I ran AM05 calculations in SIESTA 5.4.2 for 9 crystals that contain antimony, and the table gives the resulting density, volume per atom and density of states near the Fermi level. Note that the mean atomic mass column comes from the chemical formula, not from the calculations.

```
crystal,structure,mean atomic mass (u),density (g/cm³),volume per atom (Å³),DOS within 0.2 eV of the Fermi level (states/eV per atom)
MgCuSb,half-Heusler,70,5.8,19.9,0.141
TiFeSb,half-Heusler,75,7.3,17.0,1.200
ScSb,rock salt,83,5.6,24.7,0.181
TiRuSb,half-Heusler,90,7.9,19.1,1.464
GaInSbAs,R3m,95,5.4,29.2,0.055
Cd2SbCl,R-3m,96,6.0,26.2,0.263
YSb,rock salt,105,6.1,28.7,0.147
Sn3Sb,I-42d,119,7.1,27.8,0.475
LaSb,rock salt,130,6.4,33.8,0.158
```

At the upper end of the density of states near the Fermi level values is TiRuSb with 1.464 states/eV per atom. At the lower end is GaInSbAs with 0.055 states/eV per atom. Crystals with a higher density tend to have a higher density of states near the Fermi level as well, although the trend is not strict.

This does not hold for YSb and ScSb. Although the density of YSb is higher (6.1 g/cm³ compared with 5.6 g/cm³), its density of states near the Fermi level is lower (0.147 states/eV per atom compared with 0.181 states/eV per atom). Along ScSb 0.181 states/eV per atom, YSb 0.147 states/eV per atom, LaSb 0.158 states/eV per atom, where a single element moves down its group, the density of states near the Fermi level goes up at some steps and down at others.